# Films with (0001) faces that contain oxygen, band gap and electron affinity

Below are the band gap and electron affinity of 7 films with (0001) faces that contain oxygen. All values were calculated with HSE06, using VASP 6.6.1. The structures used here are those relaxed with PBE.

```
crystal        crystal structure    film  band gap (eV)  electron affinity (eV)
GeO2(0001)                P3_221   5.8 Å            3.5                   5.899
Al2O3(0001)                 R-3c   4.4 Å            4.8                   1.907
Cu3AgO2(0001)               R-3m   9.2 Å            2.1                   4.087
SiO2(0001)                P3_221   7.3 Å            5.1                   4.536
MgO(0001)               P6_3/mmc   6.3 Å            4.7                   1.942
Y2O3(0001)                  R-3c  10.1 Å            3.4                   1.129
Rh2O3(0001)                 R-3c   7.0 Å            1.7                   4.230
```

The largest band gap belongs to SiO2(0001) (5.1 eV), the smallest band gap to Rh2O3(0001) (1.7 eV). The electron affinity does not follow the band gap in any evident way in this table.